The table below collects the energy above the bulk and electron affinity of 11 single layers that contain selenium, all of which were calculated at the LDA level with CP2K 2026.2.

| crystal | energy above the bulk (J/m²) | electron affinity (eV) |
|---|---|---|
| Al2TeSe | 0.15 | 3.844 |
| AlSe | 0.16 | 3.596 |
| ZrSnSe3S | 0.21 | 5.381 |
| GeSn3Se8 | 0.24 | 5.592 |
| Zr2Se3S | 0.25 | 5.460 |
| ZrSe2 | 0.25 | 5.364 |
| Zr3Se2S4 | 0.26 | 5.494 |
| Bi2Te2Se | 0.27 | 4.675 |
| Bi2Se2S | 0.27 | 5.121 |
| Mo3Se2S4 | 0.29 | 3.977 |
| Bi2Se3 | 0.29 | 5.146 |

Within this table, the electron affinity and the energy above the bulk show no clear relation to each other. A mean energy above the bulk of 0.28 J/m² is found for the 3 crystals that contain bismuth, whereas the others reach an average of 0.23 J/m².